None of the numbers below were measured. The change in volume per atom, distance to the site's neighbours, substitution energy and maximum gap near the Fermi level of these 6 indium-doped crystals were calculated with PBE in VASP.

| crystal | crystal structure | defect | change in volume (%) | mean distance to neighbours (Å) | substitution energy (eV) | max. gap near the Fermi level (eV) |
|---|---|---|---|---|---|---|
| ZrTiO4 | I-4m2 | In-doped, cell of 30 atoms | 3.023 | 2.1585 | 6.510 | 2.67 |
| CaCdF4 | R-3m | In-doped, cell of 24 atoms | 0.946 | 2.3516 | 5.828 | 3.36 |
| Si5SnC6 | P3m1 | In-doped, cell of 36 atoms | 2.342 | 2.1896 | 3.246 | 1.32 |
| MgZnO2 | P4/mmm | In-doped, +3% biaxial strain in the (001) plane, cell of 32 atoms | 2.256 | 2.2211 | 1.437 | 0.87 |
| AlGaO3 | R3c | In-doped, cell of 40 atoms | 1.771 | 2.1634 | 1.259 | 3.38 |
| ZnCd2S3 | P3m1 | In-doped, cell of 24 atoms | 1.634 | 2.5581 | 0.871 | 0.97 |

Crystals with a larger change in volume per atom tend to have a smaller distance to the site's neighbours, though not in every case. The trend does not hold for In-doped Si5SnC6 and In-doped AlGaO3. With 2.342 % against 1.771 %, In-doped Si5SnC6 is the one whose change in volume per atom is larger, but its distance to the site's neighbours is larger (2.1896 Å against 2.1634 Å). On average, the distance to the site's neighbours is 2.1810 Å for the 3 crystals that contain oxygen and 2.3664 Å for the others. All defects are taken as neutral. Their energies assume that atoms are exchanged with the pure elements.